## Crystals that contain potassium: density and band gap

Here we collect the density and band gap of 9 crystals that contain potassium. Every value was calculated with PBEsol, using Quantum ESPRESSO 7.5.

| crystal | structure | density (g/cm³) | band gap (eV) |
|---|---|---|---|
| KLiTe2 | P6_3/mmc | 3.70 | 0.000 |
| CsK3H4 | Pm-3m | 2.15 | 2.343 |
| KTiSeO | Pmm2 | 3.27 | 0.000 |
| K3BiCl6 | Fm-3m | 2.57 | 3.940 |
| KBrO3 | P2_1/m | 3.02 | 4.240 |
| K2HgBiF6 | Fm-3m | 4.75 | 0.000 |
| KO | P4_2/mnm | 2.24 | 1.922 |
| KScHf2O6 | Amm2 | 6.59 | 3.489 |
| K4SeS | P4/mmm | 2.15 | 2.223 |

We looked for a connection between the density and the band gap in these data, but there is no clear one. As a rule, the band gaps we get from PBEsol are smaller than the measured ones.